# Maximum atomic spin moment and density of states near the Fermi level of crystals of space group P3m1

For 19 crystals of space group P3m1, the table gives the maximum atomic spin moment and density of states near the Fermi level that r2SCAN calculations in VASP 6.6.1 yield. A relaxation with PBE precedes these calculations and supplies the structures. The formula alone fixes the mean atomic mass, so this column does not depend on the calculations.

| crystal | max. spin moment of an atom (μB) | mean atomic mass (u) | DOS within 0.2 eV of the Fermi level (states/eV per atom) |
|---|---|---|---|
| EuSnPN | 6.32 | 78.9 | 0.80 |
| FePdPt | 3.27 | 119.1 | 0.68 |
| Fe2NiIr | 3.00 | 90.7 | 1.18 |
| FeCoNi | 2.84 | 57.8 | 0.99 |
| Fe2Co7Pt | 2.83 | 71.9 | 0.83 |
| Fe2Co7Pd | 2.82 | 63.1 | 0.80 |
| Fe2Co7Ni | 2.79 | 58.3 | 0.74 |
| CoNiPd | 2.08 | 74.7 | 1.07 |
| Co7Ir3 | 2.08 | 98.9 | 0.81 |
| InCoAu2Sb | 2.05 | 137.9 | 0.63 |
| Co3Cu2 | 1.95 | 60.8 | 0.63 |
| CoNiCu | 1.94 | 60.4 | 0.88 |
| VGaGeC | 1.53 | 51.3 | 0.38 |
| LaTiO3 | 0.93 | 47.0 | 0.42 |
| AlNi2Ag | 0.88 | 63.1 | 0.62 |
| TiAl2Co | 0.87 | 40.2 | 0.63 |
| Zn2CuO3 | 0.63 | 40.4 | 0.51 |
| MgCuO2 | 0.62 | 30.0 | 0.43 |
| GaCuO2 | 0.19 | 41.3 | 0.33 |

The maximum atomic spin moment and the density of states near the Fermi level tend to rise together: a larger maximum atomic spin moment usually comes with a higher density of states near the Fermi level. The tendency does not hold for FePdPt and CoNiPd. Although FePdPt has a larger maximum atomic spin moment (3.27 μB against 2.08 μB), its density of states near the Fermi level is lower than that of CoNiPd (0.68 states/eV per atom against 1.07 states/eV per atom). The maximum atomic spin moment grows steadily as we replace one element by the next one down its group: Fe2Co7Ni 2.79 μB, Fe2Co7Pd 2.82 μB, Fe2Co7Pt 2.83 μB.